Listed here are formation energy and band gap for 9 crystals that contain hydrogen. They were obtained from calculations with CP2K 2026.2 at the PBE+D3(BJ) level. Mean atomic masses in the table are derived from the formulae, not from the calculations.

| crystal | formation energy (eV/atom) | mean atomic mass (u) | band gap (eV) |
|---|---|---|---|
| Ba2SnPbH8 (P4mm) | −0.1717 | 51 | 0.16 |
| Ba2GaAuH8 (P4mm) | −0.1533 | 46 | 0.00 |
| Ba2SrSnH8 (P4mm) | −0.3523 | 41 | 0.00 |
| Ba2CaSnH8 (P4mm) | −0.3536 | 37 | 0.00 |
| Li2HIO (Pnma) | −1.5632 | 32 | 4.43 |
| KH (rock salt) | −0.2756 | 20 | 3.46 |
| AlHO2 (Pmmn) | −2.2995 | 15 | 5.10 |
| NaLiH8C6N6O8 (P1) | −0.8849 | 11 | 4.58 |
| LiHO (Cmcm) | −1.5539 | 8 | 3.77 |

Crystals with a higher formation energy tend to have a smaller band gap, though not in every case. A counterexample is Ba2SnPbH8 against Ba2SrSnH8: its formation energy is higher (−0.1717 eV/atom against −0.3523 eV/atom), but its band gap of 0.16 eV is larger than the 0.00 eV of Ba2SrSnH8. For the 4 crystals in the table that contain barium, the band gap averages 0.04 eV. The remaining crystals average 4.27 eV. PBE+D3(BJ) generally gives band gaps below the measured ones.